**Summary of minimum direct gap and formation energy across crystals that contain tungsten**

Below are 9 crystals that contain tungsten with their minimum direct gap and formation energy. All values were calculated with optB88-vdW in CP2K 2026.2.

| crystal | structure | minimum direct gap (eV) | formation energy (eV/atom) |
|---|---|---|---|
| WMoTe2Se2 | P3m1 | 0.992 | -0.3016 |
| W2Mo2Te5S3 | Pm | 0.741 | -0.4064 |
| WSe2 | P6_3/mmc | 1.445 | -0.5361 |
| WTeS | R3m | 1.418 | -0.4705 |
| W2Te3S | P3m1 | 0.435 | -0.1788 |
| WMoS4 | Cm | 1.644 | -1.1012 |
| W2TeSe3 | Imm2 | 0.857 | -0.3782 |
| WSeS | R3m | 1.673 | -0.7809 |
| W2TeSe3 | Cm | 1.211 | -0.3798 |

Broadly, the larger the minimum direct gap, the lower the formation energy, though the rule is not strict. The trend breaks down for WMoTe2Se2 and W2Mo2Te5S3. Although WMoTe2Se2 has the larger minimum direct gap of the two (0.992 eV and 0.741 eV), its formation energy is higher than that of W2Mo2Te5S3 (-0.3016 eV/atom and -0.4064 eV/atom). Of all the crystals here, W2Te3S has the highest formation energy (-0.1788 eV/atom) and WMoS4 the lowest (-1.1012 eV/atom). Averaged over the 6 crystals that contain tellurium, the formation energy is -0.3525 eV/atom. For the others it is -0.8061 eV/atom.